## Calculated density, minimum optical phonon frequency, mean nearest-neighbour distance and maximum zone-centre phonon frequency without LO shift for crystals of four elements

For 7 crystals of four elements we calculated the density, minimum optical phonon frequency, mean nearest-neighbour distance and maximum zone-centre phonon frequency without LO shift with MACE-MPA-0 in MACE, and the results are gathered in the table below.

<table>
<tr><th>crystal</th><th>density (g/cm³)</th><th>min. optical phonon at Γ (cm⁻¹)</th><th>mean nearest-neighbour distance (Å)</th><th>max. phonon at Γ, no LO shift (cm⁻¹)</th></tr>
<tr><td>ZrTi2MoGe4 (C2/m)</td><td>6.74</td><td>74</td><td>2.5795</td><td>260</td></tr>
<tr><td>AlGa5BiAs5 (P3m1)</td><td>5.30</td><td>27</td><td>2.5040</td><td>327</td></tr>
<tr><td>AlGa7As7P (Cm)</td><td>4.76</td><td>51</td><td>2.4575</td><td>335</td></tr>
<tr><td>AlAuPt10P2 (Pmmm)</td><td>17.08</td><td>51</td><td>2.5160</td><td>341</td></tr>
<tr><td>HfWGeC (R3m)</td><td>12.74</td><td>87</td><td>2.3067</td><td>482</td></tr>
<tr><td>Sc2Hf3BC4 (R3m)</td><td>8.64</td><td>67</td><td>2.3145</td><td>631</td></tr>
<tr><td>Ba6SiSnO10 (I-42m)</td><td>5.66</td><td>-68</td><td>2.2047</td><td>819</td></tr>
</table>

- Looking at the mean nearest-neighbour distance, the values span from 2.2047 Å for Ba6SiSnO10 to 2.5795 Å for ZrTi2MoGe4.
- The mean nearest-neighbour distance and the maximum zone-centre phonon frequency without LO shift broadly move in opposite directions here, with a larger mean nearest-neighbour distance typically paired with a lower maximum zone-centre phonon frequency without LO shift.
- AlAuPt10P2 and AlGa5BiAs5 break the pattern: AlAuPt10P2 has the larger mean nearest-neighbour distance of the two (2.5160 Å versus 2.5040 Å), and still its maximum zone-centre phonon frequency without LO shift (341 cm⁻¹) is higher than that of AlGa5BiAs5 (327 cm⁻¹).

In the phonon table, frequencies are listed with a negative sign when they are imaginary, and any such entry means the structure is not stable in the form given here. Calculations of this kind do not tell us whether all of these crystals can actually be made, and some of them exist only on paper.